Below are the elastic constant C12, maximum zone-centre phonon frequency without LO shift and elastic constant C33 of 18 crystals of space group I-42d. All values come from MACE-MPA-0 calculations run in MACE.

| crystal | C12 (GPa) | max. phonon at Γ, no LO shift (cm⁻¹) | C33 (GPa) |
|---|---|---|---|
| B2SeC | 132.23 | 753 | 343.55 |
| BeGeN2 | 138.15 | 749 | 313.54 |
| Al2CO | 125.51 | 815 | 280.09 |
| AgBO2 | 119.84 | 938 | 228.84 |
| WSiC2 | 185.13 | 565 | 203.77 |
| Si2PbN4 | 100.89 | 721 | 169.04 |
| Mg2GeO4 | 84.99 | 714 | 135.29 |
| CaBeO2 | 84.49 | 680 | 99.70 |
| Cd2GeO4 | 70.91 | 688 | 97.76 |
| GaAgO2 | 102.47 | 670 | 95.59 |
| CuSnP2 | 52.64 | 277 | 88.98 |
| CuSnAs2 | 51.04 | 228 | 78.58 |
| InSn3 | 35.98 | 125 | 71.59 |
| LiGaS2 | 28.36 | 358 | 63.44 |
| ZnSnSb2 | 37.30 | 186 | 63.18 |
| LiGaSe2 | 18.60 | 328 | 50.66 |
| SiSe2 | 1.82 | 378 | 41.24 |
| GeSe2 | 2.70 | 251 | 31.77 |

The largest and smallest values of maximum zone-centre phonon frequency without LO shift are found for AgBO2 (938 cm⁻¹) and InSn3 (125 cm⁻¹) respectively. The maximum zone-centre phonon frequency without LO shift mostly increases along with the elastic constant C33, with some exceptions. One exception is CuSnAs2 compared with SiSe2. Its elastic constant C33 of 78.58 GPa exceeds the 41.24 GPa of SiSe2, while its maximum zone-centre phonon frequency without LO shift of 228 cm⁻¹ is lower than the 378 cm⁻¹ of SiSe2.